## Fermi velocity, mean nearest-neighbour distance and density of crystals of three elements

Here are 6 crystals of three elements. The columns show Fermi velocity, mean nearest-neighbour distance and density. These are calculated values. The method is r2SCAN, and the program is the unnamed code.

\begin{tabular}{lrrr}
\hline
crystal & mean Fermi velocity (×10⁵ m/s) & mean nearest-neighbour distance (Å) & density (g/cm³) \\
\hline
TaCo2Mo (Cmmm) & 4.2 & 2.64 & 12.4 \\
Zn2AgAu (Heusler) & 14.9 & 2.72 & 11.7 \\
TiTaN (P3m1) & 4.2 & 2.12 & 10.5 \\
FeCo2Si (Heusler) & 8.9 & 2.42 & 7.6 \\
InAlSb2 (R-3m) & 7.8 & 2.91 & 6.2 \\
B2SbN (P3m1) & 3.7 & 1.79 & 5.4 \\
\hline
\end{tabular}

InAlSb2 has the largest mean nearest-neighbour distance in the table, at 2.91 Å. B2SbN has the smallest, at 1.79 Å. There is a trend here. Where the mean nearest-neighbour distance is larger, the Fermi velocity is mostly higher as well. Not every pair fits. TaCo2Mo has the larger mean nearest-neighbour distance, 2.64 Å compared with 2.42 Å for FeCo2Si. Its Fermi velocity, 4.2 ×10⁵ m/s, is lower than the 8.9 ×10⁵ m/s of FeCo2Si.